Crystals that contain antimony: effective electron mass and minimum direct gap

We used VASP 6.6.1 with r2SCAN+D3(BJ) to calculate the effective electron mass and minimum direct gap of 12 crystals that contain antimony. The table shows what came out.

| crystal | electron mass (mₑ) | minimum direct gap (eV) |
|---|---|---|
| InSbS (C2/m) | 0.197 | 1.586 |
| SbSCl (Pnma) | 0.658 | 2.062 |
| SbI3 (P6_3) | 0.493 | 2.139 |
| ScSb3Te2Se4 (Cm) | 0.251 | 1.001 |
| Bi2Sb4Te3Se6 (C2/m) | 0.130 | 0.632 |
| Sb6Te7Se2 (C2/m) | 0.129 | 0.338 |
| Bi5Sb3Se12 (Pm) | 0.368 | 1.181 |
| Al3SbAs2 (P3m1) | 0.214 | 0.833 |
| Sb2Se3 (Pnma) | 0.368 | 1.113 |
| CuSbP2Se6 (C2) | 0.615 | 1.180 |
| Bi4Sb2Te9 (C2/m) | 0.125 | 0.594 |
| AgSbP2Se6 (C2) | 0.660 | 1.389 |

Looking at the minimum direct gap, the two ends are SbI3 (2.139 eV) and Sb6Te7Se2 (0.338 eV). In general, the minimum direct gap and the effective electron mass go up together, although not in every case. InSbS and Sb2Se3 depart from this pattern. The minimum direct gap is larger for InSbS (1.586 eV) than for Sb2Se3 (1.113 eV), yet the effective electron mass of InSbS, at 0.197 mₑ, is smaller than the 0.368 mₑ found for Sb2Se3. The same thing happens with SbI3 and AgSbP2Se6. Even though SbI3 has the larger minimum direct gap, at 2.139 eV versus 1.389 eV, its effective electron mass is smaller: 0.493 mₑ for SbI3 and 0.660 mₑ for AgSbP2Se6. For the 4 crystals in the table that contain tellurium, the mean minimum direct gap comes to 0.641 eV. For all the others it is 1.435 eV. The minimum direct gap is almost the same for Bi5Sb3Se12 (1.181 eV) and CuSbP2Se6 (1.180 eV), while the effective electron mass differs clearly: 0.368 mₑ against 0.615 mₑ.